## Crystals with the wurtzite structure and their c/a ratio, lattice parameter a and width of the top valence band

We consider here 8 crystals with the wurtzite structure, whose c/a ratio, lattice parameter a and width of the top valence band were computed with LDA in the unnamed code and are listed in the table that follows.

```
crystal,c/a,a (Å),top valence band width (eV)
BN,1.655,2.52,5.6
SiC,1.641,3.06,4.0
AlN,1.600,3.09,2.4
GaN,1.630,3.15,2.9
ZnO,1.617,3.19,1.9
ZnS,1.643,3.74,2.4
CdS,1.629,4.07,1.9
CdSe,1.634,4.25,1.9
```

Taken as a whole, the table shows the width of the top valence band decreasing as the lattice parameter a increases, albeit not in every case. The tendency does not hold for GaN and AlN. Although the lattice parameter a of GaN is larger (3.15 Å as against 3.09 Å), its width of the top valence band of 2.9 eV is larger than the 2.4 eV of AlN.